Calculated values (MACE-MPA-0+D3(BJ), MACE) of the mean nearest-neighbour distance and density are listed for 12 crystals of space group Cm that contain sulfur. The mean atomic mass is not a calculated result. It follows from the formula.

```
crystal      mean nearest-neighbour distance (Å)  density (g/cm³)  mean atomic mass (u)
Li4Nb4S7O                                  2.364             4.55                    40
BeSnS2                                     2.202             4.01                    48
ZrSn2Se3S3                                 2.606             5.07                    74
ZrHf3Se2S6                                 2.556             6.07                    81
Ga5InSe4S2                                 2.423             4.74                    70
WTeS                                       2.491             8.91                   114
La2C2SO                                    2.117             4.75                    58
ZnBe3TeSe2S                                2.234             4.50                    51
W3Se5S                                     2.487             9.01                   109
Hg6Te3SeS2                                 2.654             7.69                   144
W4Te3S5                                    2.486             8.78                   107
ZrHfSN2                                    2.224             7.89                    66
```

Of all entries, Hg6Te3SeS2 has the largest mean nearest-neighbour distance and La2C2SO the smallest: 2.654 Å and 2.117 Å. In most cases, the crystal with the higher mean atomic mass also has the larger mean nearest-neighbour distance. This does not hold for La2C2SO and Li4Nb4S7O. The mean atomic mass of La2C2SO, 58 u, exceeds the 40 u of Li4Nb4S7O, but the mean nearest-neighbour distance of La2C2SO is smaller: 2.117 Å against 2.364 Å.